The following mean nearest-neighbour distance and surface energy of 12 films that contain silicon were calculated with UPET 0.3.1 at the PET-OMat-S level.

| crystal | crystal structure | film | mean nearest-neighbour distance (Å) | surface energy (J/m²) |
|---|---|---|---|---|
| Si3C(110) | Imm2 | 12.9 Å | 1.90 | 1.41 |
| Si3Ge4C(11-20) | R3m | 3.7 Å | 2.19 | 0.56 |
| CoSi(001) | P2_13 | 11.1 Å | 2.30 | 1.88 |
| CrSi(001) | P2_13 | 4.6 Å | 2.30 | 1.80 |
| NiPtSi2(110) | P4mm | 4.6 Å | 2.35 | 0.69 |
| NiPdSi2(100) | P2_1 | 9.0 Å | 2.37 | 0.81 |
| PtIrSiGe(010) | P2_1/m | 5.5 Å | 2.39 | 1.49 |
| TiNbSi4(110) | F222 | 6.2 Å | 2.46 | 2.27 |
| TiSi2(001) | Fddd | 8.4 Å | 2.51 | 1.70 |
| HfTiSi2(010) | Pmc2_1 | 10.3 Å | 2.52 | 2.24 |
| WSiGe(110) | I4mm | 4.6 Å | 2.53 | 1.71 |
| SrSi2(100) | I4_1/amd | 8.8 Å | 2.60 | 0.74 |

The mean nearest-neighbour distance ranges from 1.90 Å for Si3C(110) to 2.60 Å for SrSi2(100). The table gives no sign of a systematic relation between mean nearest-neighbour distance and surface energy.